Crystals that contain barium and their density, minimum direct gap and volume per atom

Below you'll find density, minimum direct gap and volume per atom for 10 crystals that contain barium. These are calculated values. I used VASP with TM.

| crystal | structure | density (g/cm³) | minimum direct gap (eV) | volume per atom (Å³) |
|---|---|---|---|---|
| Ba2ZrTiS6 | Fm-3m | 4.28 | 0.149 | 23.507 |
| BaTiO3 | cubic perovskite | 6.05 | 2.016 | 12.799 |
| Ba2ZrTiO6 | Fm-3m | 6.14 | 2.459 | 13.781 |
| Ba2ZrTiO6 | P4mm | 6.07 | 2.520 | 13.941 |
| Ba2SrO3 | Cmcm | 5.91 | 2.540 | 19.204 |
| Ba2HfTiO6 | P4mm | 7.23 | 2.586 | 13.719 |
| Ba2ScTaO6 | Fm-3m | 7.06 | 3.188 | 14.034 |
| Ba2SnO4 | I4/mmm | 6.58 | 3.215 | 16.498 |
| Ba2TaAlO6 | Fm-3m | 7.59 | 3.635 | 12.656 |
| Ba2LaTaO6 | C2/m | 7.10 | 3.729 | 16.141 |

Density and minimum direct gap tend to go together. Where the density is higher, the minimum direct gap is usually larger too. The trend breaks for Ba2ZrTiO6 (Fm-3m) and Ba2SrO3. Their densities are 6.14 g/cm³ and 5.91 g/cm³, their minimum direct gaps 2.459 eV and 2.540 eV. So Ba2ZrTiO6 (Fm-3m) has the higher density but a smaller minimum direct gap.